Crystals that contain fluorine: volume per atom, band gap and density

The volume per atom, band gap and density of 12 crystals that contain fluorine are given below. Each value is a calculated result. The calculations used PBEsol in CP2K.

| crystal | volume per atom (Å³) | band gap (eV) | density (g/cm³) |
|---|---|---|---|
| K2SiF6 (Fm-3m) | 14.94 | 7.35 | 2.72 |
| Rb2SiF6 (Fm-3m) | 16.97 | 7.12 | 3.40 |
| SrCa3F8 (Pm-3m) | 14.06 | 6.91 | 3.54 |
| Cs2SiF6 (Fm-3m) | 19.77 | 7.11 | 3.81 |
| Li2SnF6 (P-31m) | 11.04 | 4.71 | 4.12 |
| InF3 (R-3c) | 14.85 | 3.84 | 4.80 |
| MgCdF4 (P4/mmm) | 11.82 | 3.69 | 4.98 |
| MnInF3 (R3m) | 15.08 | 0.93 | 4.99 |
| Cs2AgBiF6 (Fm-3m) | 20.62 | 2.41 | 5.61 |
| Hg2SnF6 (P-31m) | 17.16 | 0.67 | 6.82 |
| Ag2BrF (Amm2) | 18.96 | 0.00 | 6.89 |
| NaTl2RhF6 (Fm-3m) | 15.34 | 1.62 | 7.02 |

Crystals with a higher density mostly have a smaller band gap. This is a tendency, not a strict rule. An exception: NaTl2RhF6 has a density of 7.02 g/cm³, above the 6.82 g/cm³ of Hg2SnF6. Its band gap, 1.62 eV, is larger than the 0.67 eV of Hg2SnF6. Split the table by whether the crystals contain silicon. The 3 that do have a mean band gap of 7.19 eV. The rest have 2.75 eV.